## Results for films that contain zinc: ionisation energy, electron affinity and minimum direct gap

Using GPAW with local orbitals with PBE, we computed ionisation energy, electron affinity and minimum direct gap for 9 films that contain zinc. The values follow. These calculations use structures relaxed with PBEsol.

| crystal | crystal structure | film | ionisation energy (eV) | electron affinity (eV) | minimum direct gap (eV) |
|---|---|---|---|---|---|
| ZnBeS2(11-20) | R3m | 7.2 Å | 6.33 | 2.87 | 3.459 |
| TiZnO3(0001) | R-3 | 9.2 Å | 6.47 | 3.35 | 3.218 |
| Na2Zn2S3(010) | P2_1/c | 3.5 Å | 4.74 | 2.13 | 2.609 |
| ZnO(001) | rock salt | 6.4 Å | 5.10 | 4.34 | 2.258 |
| MgZnO2(100) | Pmn2_1 | 9.8 Å | 5.78 | 3.67 | 2.156 |
| ZnCdSe2(11-20) | P3m1 | 8.3 Å | 5.83 | 3.97 | 1.858 |
| ZnSe(110) | zinc blende | 11.9 Å | 5.64 | 3.81 | 1.828 |
| MgZnHgTe3(100) | Imm2 | 8.9 Å | 5.18 | 3.79 | 1.397 |
| CaZn2Sb2(0001) | – | 8 Å, Zn at the surface | 5.10 | 4.77 | 0.323 |

Crystals whose minimum direct gap is larger tend to have a smaller electron affinity. This does not hold for ZnO(001) and MgZnHgTe3(100). Although ZnO(001) has the larger minimum direct gap (2.258 eV against 1.397 eV), its electron affinity of 4.34 eV is larger than the 3.79 eV of MgZnHgTe3(100). The electron affinity spans from 2.13 eV for Na2Zn2S3(010) to 4.77 eV for CaZn2Sb2(0001).